### Table of volume per atom and density of states near the Fermi level for crystals of space group P-6m2

The table lists the volume per atom and density of states near the Fermi level of 17 crystals of space group P-6m2, calculated with PBEsol in VASP. The mean atomic mass column follows directly from each formula.

| crystal | volume per atom (Å³) | DOS within 0.2 eV of the Fermi level (states/eV per atom) | mean atomic mass (u) |
|---|---|---|---|
| Cr2CN | 7.939 | 0.46 | 32.50 |
| NbCrC2 | 9.714 | 0.56 | 42.23 |
| Na2TlBC2 | 15.280 | 0.25 | 47.53 |
| Fe2GeP | 12.298 | 0.92 | 53.82 |
| FeCo2 | 10.359 | 1.48 | 57.90 |
| NiCu5 | 11.164 | 0.45 | 62.74 |
| TiAlWC | 13.211 | 0.53 | 67.67 |
| NbCu6Mo | 12.786 | 0.89 | 71.27 |
| InCu5 | 13.383 | 0.27 | 72.09 |
| Zn3Ga2Ag3 | 15.604 | 0.23 | 82.40 |
| NiPd2PtGe2 | 14.110 | 0.52 | 101.98 |
| BaSrZr2Te6 | 32.572 | 0.43 | 117.30 |
| Sc2AlBi3 | 26.620 | 0.36 | 123.97 |
| BaPtSn | 28.663 | 0.80 | 150.37 |
| CoW6Mo | 15.250 | 1.25 | 157.24 |
| InAu4Bi | 20.108 | 0.39 | 185.28 |
| HgOs4Pb | 16.546 | 1.24 | 194.78 |

Of all entries, BaSrZr2Te6 has the largest volume per atom, at 32.572 Å³, and Cr2CN the smallest, at 7.939 Å³. The tendency is clear but not strict: a higher mean atomic mass usually means a larger volume per atom.

NbCu6Mo goes against this: its mean atomic mass is higher than that of Na2TlBC2 (71.27 u against 47.53 u), yet its volume per atom is smaller (12.786 Å³ against 15.280 Å³). The 4 crystals that contain carbon have a mean volume per atom of 11.536 Å³, the others one of 17.651 Å³.